## Calculated electron affinity, ionisation energy and minimum direct gap of films with (11-20) faces

The following table covers 10 films with (11-20) faces. Their electron affinity, ionisation energy and minimum direct gap are not measured values but results of r2SCAN+D3(BJ)-ATM calculations that I carried out with the unnamed plane-wave code.

```
crystal            crystal structure             film  electron affinity (eV)  ionisation energy (eV)  minimum direct gap (eV)
In4AsP3(11-20)                  P3m1            4.2 Å                     3.5                   5.739                      2.2
CsCd4P3(11-20)                  R-3m           10.9 Å                     3.7                   4.096                      0.4
Si2GeSnC2(11-20)                P3m1            5.3 Å                     4.5                   4.680                      0.2
CuScO2(11-20)                   R-3m            8.0 Å                     1.7                   4.137                      2.5
KBrO3(11-20)                     R3m           17.8 Å                     2.4                   6.663                      4.3
Ca2NCl(11-20)                   R-3m            5.4 Å                     1.8                   2.784                      1.0
Sc6TeO12(11-20)                  R-3            9.2 Å                     1.7                   5.462                      3.8
MgZn2O3(11-20)                  P3m1            6.5 Å                     3.5                   5.817                      2.3
Zr2AuIrSn2(11-20)                R3m            4.5 Å                     3.9                   4.172                      0.3
SiGe4Sn(11-20)                  P3m1  6.2 Å, H-capped                     3.2                   4.755                      1.7
```

- Among these crystals, the minimum direct gap reaches its maximum of 4.3 eV for KBrO3(11-20) and its minimum of 0.2 eV for Si2GeSnC2(11-20).
- The table shows a general trend of smaller minimum direct gaps in crystals with larger electron affinities.
- Compared with Ca2NCl(11-20), MgZn2O3(11-20) has a larger electron affinity, 3.5 eV against 1.8 eV. Its minimum direct gap, however, is larger: 2.3 eV for MgZn2O3(11-20) and 1.0 eV for Ca2NCl(11-20).
- Of the crystals in the table, 4 contain oxygen. Their mean minimum direct gap is 3.2 eV, compared with 1.0 eV for the remaining ones.